Below are 9 aluminium-doped crystals. For each, the table gives substitution energy, distance to the site's neighbours and change in volume per atom, calculated with PBEsol in the unnamed plane-wave code.

| crystal | crystal structure | defect | substitution energy (eV) | mean distance to neighbours (Å) | change in volume (%) |
|---|---|---|---|---|---|
| YB6 | Pm-3m | Al-doped, cell of 28 atoms | 3.40 | 2.019 | 6.740 |
| CoCuSi2 | Pmc2_1 | Al-doped, cell of 32 atoms | 2.53 | 2.501 | 2.540 |
| W2Mo3Si3 | Ibam | Al-doped, cell of 32 atoms | 0.72 | 2.582 | 0.529 |
| Ni4SiGe | Pmn2_1 | Al-doped, cell of 24 atoms | 0.12 | 2.473 | 0.491 |
| Ti3Co3SiGe2 | P-6 | Al-doped, cell of 27 atoms | 1.12 | 2.545 | 0.356 |
| GaIn | CsCl type | Al-doped, cell of 32 atoms | 0.29 | 3.041 | −0.140 |
| InNi | CsCl type | Al-doped, cell of 32 atoms | −0.79 | 2.556 | −1.171 |
| Pt2Bi2O7 | Fd-3m | Al-doped, cell of 44 atoms | −5.78 | 1.959 | −1.344 |
| Pb5TeSeS3 | R3m | Al-doped, cell of 40 atoms | −0.03 | 2.503 | −1.423 |

Distance to the site's neighbours and change in volume per atom do not follow each other in any clear way in this set. A similar distance to the site's neighbours does not mean a similar change in volume per atom. Al-doped CoCuSi2 and Al-doped Pb5TeSeS3 show this: 2.501 Å and 2.503 Å, but 2.540 % and −1.423 %. Two points about the defects. They are neutral, and their energies assume atoms are exchanged with the pure elements.